Calculated change in volume per atom and distance to the site's neighbours of point defects in crystals that contain copper

This table holds calculated change in volume per atom and distance to the site's neighbours of 7 point defects in crystals that contain copper. Method: PET-OMat-S, program: UPET 0.3.1.

| crystal | crystal structure | defect | change in volume (%) | mean distance to neighbours (Å) |
|---|---|---|---|---|
| Ca2Cu6P5 | I4/mmm | 20% Te | 11.421 | 2.8344 |
| NaCuO | I4/mmm | Cd-doped, cell of 36 atoms | 2.167 | 2.1627 |
| NbCu3S4 | P-43m | 25% Cl | 1.660 | 2.7867 |
| CuPt7 | Fm-3m | Zn-doped, cell of 32 atoms | 0.366 | 2.7906 |
| AlNiCuRu | F-43m | Fe-doped, cell of 32 atoms | 0.193 | 2.5440 |
| SmCu4Ag | F-43m | Au-doped, cell of 24 atoms | −0.171 | 3.0170 |
| Cu3Ag3Au2 | P4mm | Pt-doped, cell of 32 atoms | −0.560 | 2.7476 |

In this table the change in volume per atom and the distance to the site's neighbours show no clear relation.